Here we compare 15 crystals that contain cobalt. We calculate their volume per atom, density and formation energy with MACE-MPA-0, using MACE.

```
crystal	structure	volume per atom (Å³)	density (g/cm³)	formation energy (eV/atom)
CoIr3	Pmmm	13.711	19.2	0.0152
CoCuPtMo9	P4mm	14.907	11.0	0.0925
CoNi6Pd	P4/mmm	11.568	9.3	0.0165
Co3WSi3Ge	R3	12.207	8.8	-0.3328
GaInCo2Cu2	P-6m2	13.532	8.8	0.0890
CoNi3Ge4	R3	12.754	8.6	-0.1988
LaMnCo	Imma	17.782	7.9	0.0013
Co5Si3Ge2	C2/m	11.174	7.8	-0.2697
ZrGa5Co	P4/mmm	16.072	7.4	-0.4410
TiZn2Co	Heusler	13.432	7.3	-0.1225
YCo3B2	P6/mmm	10.838	7.3	-0.4812
Ti3Co2NiSi2Ge	Pm	13.320	6.2	-0.7427
CoCuSi2	Pmc2_1	12.303	6.0	-0.2432
Al3CoNiCu	Amm2	12.500	5.8	-0.3403
Co6NiRuSi16	Fm-3m	13.248	5.0	-0.4446
```

The formation energy and the density mostly go up together in this table. Compare TiZn2Co and Co3WSi3Ge. The formation energy of TiZn2Co is higher, −0.1225 eV/atom against −0.3328 eV/atom, but its density is lower: 7.3 g/cm³ against 8.8 g/cm³. If we take the 5 crystals that contain silicon, their formation energy averages −0.4066 eV/atom. The rest average −0.1369 eV/atom.